**Results for crystals of the CsCl type that contain palladium: formation energy, density and lattice parameter a**

We calculated the formation energy, density and lattice parameter a of 9 crystals of the CsCl type that contain palladium with PET-OMat-S, using UPET, and collect the values below.

| crystal | formation energy (eV/atom) | density (g/cm³) | a (Å) |
|---|---|---|---|
| MnPd | -0.21 | 8.8 | 3.12 |
| PdSi | -0.28 | 7.8 | 3.06 |
| TiPd | -0.48 | 8.0 | 3.17 |
| AlPd | -0.87 | 7.6 | 3.08 |
| LiPd | -0.43 | 7.0 | 2.99 |
| CoPd | 0.19 | 10.2 | 2.99 |
| NiPd | 0.06 | 10.4 | 2.98 |
| PdSn | -0.36 | 9.8 | 3.36 |
| FePd | 0.06 | 9.5 | 3.05 |

As the formation energy grows, the density tends to grow with it, though not in every case. MnPd and PdSn go against this tendency. MnPd has the higher formation energy (-0.21 eV/atom against -0.36 eV/atom), yet its density, 8.8 g/cm³, is lower than that of PdSn, 9.8 g/cm³. The formation energy is highest for CoPd at 0.19 eV/atom and lowest for AlPd at -0.87 eV/atom.